**Distance to the site's neighbours and density of states near the Fermi level computed for point defects in crystals that contain silver**

Here are 15 point defects in crystals that contain silver with their distance to the site's neighbours and density of states near the Fermi level. The values were calculated with r2SCAN, using VASP.

| crystal | crystal structure | defect | mean distance to neighbours (Å) | DOS within 0.4 eV of the Fermi level (states/eV per atom) |
|---|---|---|---|---|
| SrAg2Ge2 | I4/mmm | Ba-doped, cell of 25 atoms | 3.48 | 0.318 |
| SrAg2Si2 | I4/mmm | La-doped, cell of 25 atoms | 3.35 | 0.292 |
| In2Ag3Sn | P4/mmm | Cd-doped, cell of 24 atoms | 3.04 | 0.318 |
| Na3In2Ag | Fd-3m | Mg-doped, cell of 24 atoms | 3.01 | 0.331 |
| ZrAg5Sn2 | Pmm2 | Cd-doped, cell of 32 atoms | 2.98 | 0.403 |
| TiAg | P4/nmm | 25% In | 2.96 | 0.604 |
| Mg2Cd3Ag3 | P-6m2 | Ga-doped, cell of 24 atoms | 2.96 | 0.266 |
| Ag2Pt3 | C2/m | 12.5% Cd | 2.85 | 0.743 |
| Al5Ag | C2/m | Ga-doped, cell of 36 atoms | 2.85 | 0.331 |
| AgPt | R-3m | 12.5% Li | 2.80 | 0.398 |
| Ag2F | CdI2 type | Au-doped, cell of 27 atoms | 2.73 | 0.110 |
| Cu2AgPt | Pmm2 | 6.25% Mn | 2.71 | 0.349 |
| Cu2AgSn | P-6m2 | Ge-doped, cell of 32 atoms | 2.50 | 0.401 |
| InAgSe2 | P3m1 | P-doped, cell of 36 atoms | 2.39 | 0.179 |
| CsAgF3 | I4/mcm | 8.33% O | 2.02 | 0.445 |

There is no clear pattern linking the distance to the site's neighbours to the density of states near the Fermi level in these data. Ba-doped SrAg2Ge2 has the largest distance to the site's neighbours in the table, at 3.48 Å. The smallest distance to the site's neighbours belongs to CsAgF3 with 8.33% O, at 2.02 Å. The distance to the site's neighbours is almost identical for Mg-doped Na3In2Ag and TiAg with 25% In, at 3.01 Å and 2.96 Å. Their density of states near the Fermi level is not: 0.331 states/eV per atom for Mg-doped Na3In2Ag and 0.604 states/eV per atom for TiAg with 25% In.